Calculated substitution energy, distance to the site's neighbours and maximum gap near the Fermi level of nitrogen-doped crystals that contain oxygen

Below are 15 nitrogen-doped crystals that contain oxygen, each with its substitution energy, distance to the site's neighbours and maximum gap near the Fermi level as calculated with r2SCAN in VASP.

```
crystal	crystal structure	defect	substitution energy (eV)	mean distance to neighbours (Å)	max. gap near the Fermi level (eV)
Li3AsO4	Pmn2_1	N-doped, cell of 32 atoms	5.2	1.97	2.5
SiGe3O8	Cmmm	N-doped, cell of 24 atoms	4.3	1.88	1.8
HfO2	P4_2/nmc	N-doped, cell of 24 atoms	5.7	2.08	3.1
Ca3PbO	Pm-3m	N-doped, cell of 35 atoms	3.8	2.39	0.2
SiO2	I-42d	N-doped, cell of 24 atoms	5.3	1.70	3.8
BaWO4	I4_1/a	N-doped, cell of 24 atoms	5.2	1.86	2.9
Na2PHO4	P2_1	N-doped, cell of 32 atoms	5.2	1.60	3.0
Ag2O	Pn-3m	N-doped, cell of 24 atoms	3.1	2.00	0.2
KLaTi2O6	P4/mmm	N-doped, cell of 40 atoms	5.6	1.94	1.6
Sr2PdO3	Immm	N-doped, cell of 30 atoms	4.5	1.94	0.4
ScAlCO	R-3m	N-doped, cell of 32 atoms	-1.9	1.98	0.8
YClO	P4/nmm	N-doped, cell of 24 atoms	5.9	2.29	3.6
CdH2O2	–	N-doped, sheet, cell of 35 atoms	4.8	1.02	2.0
MgZnO2	Pm	N-doped, cell of 32 atoms	5.6	2.03	1.2
Ba2SrSn3O9	P-3m1	N-doped, cell of 30 atoms	5.1	2.10	0.7
```

The table shows a tendency for the maximum gap near the Fermi level to increase along with the substitution energy. The tendency does not hold between N-doped KLaTi2O6 and N-doped BaWO4: the substitution energy is 5.6 eV for N-doped KLaTi2O6 and 5.2 eV for N-doped BaWO4, but the maximum gap near the Fermi level is 1.6 eV for N-doped KLaTi2O6 and 2.9 eV for N-doped BaWO4, so N-doped KLaTi2O6 has the smaller maximum gap near the Fermi level.

Each defect is neutral, and its energy is given for exchange of atoms with the pure elements.